For 13 crystals of space group F-43m, the table shows effective electron mass, band gap and density. These are results of PBEsol calculations run in GPAW 26.7.0. Mean atomic mass is not a calculated result. It follows from the formula.

\begin{tabular}{lrrrr}
\hline
crystal & electron mass (mₑ) & band gap (eV) & mean atomic mass (u) & density (g/cm³) \\
\hline
MgZnAl4O8 & 0.356 & 4.4 & 23.3 & 4.04 \\
RbKNiF6 & 2.898 & 1.7 & 33.0 & 3.52 \\
CsKSiF6 & 0.538 & 7.1 & 34.9 & 3.32 \\
NaScHfTiO6 & 0.681 & 1.1 & 39.0 & 5.34 \\
BaCaZrTiO6 & 0.574 & 2.4 & 41.2 & 5.25 \\
LaTiAlSnO6 & 1.362 & 2.0 & 42.8 & 6.28 \\
Li2CuSb & 0.472 & 0.5 & 49.8 & 5.38 \\
ZnCdRh4O8 & 0.878 & 0.7 & 51.2 & 7.32 \\
BaSrScTaO6 & 0.544 & 3.1 & 54.7 & 6.73 \\
BaSrHfTiO6 & 0.599 & 2.5 & 54.7 & 6.89 \\
BaNaRePbO6 & 0.830 & 1.9 & 65.0 & 7.86 \\
CsRbYTlCl6 & 0.703 & 3.8 & 72.4 & 3.44 \\
LiLu4AlSe8 & 0.260 & 0.5 & 97.5 & 6.41 \\
\hline
\end{tabular}

The effective electron mass ranges from 0.260 mₑ for LiLu4AlSe8 to 2.898 mₑ for RbKNiF6. There is no clear relation between the effective electron mass and the density in this table. The effective electron mass hardly differs between CsKSiF6 and BaSrScTaO6, 0.538 mₑ and 0.544 mₑ. Their density does: 3.32 g/cm³ and 6.73 g/cm³.

The band gaps here come from PBEsol, which usually gives smaller values than measurement.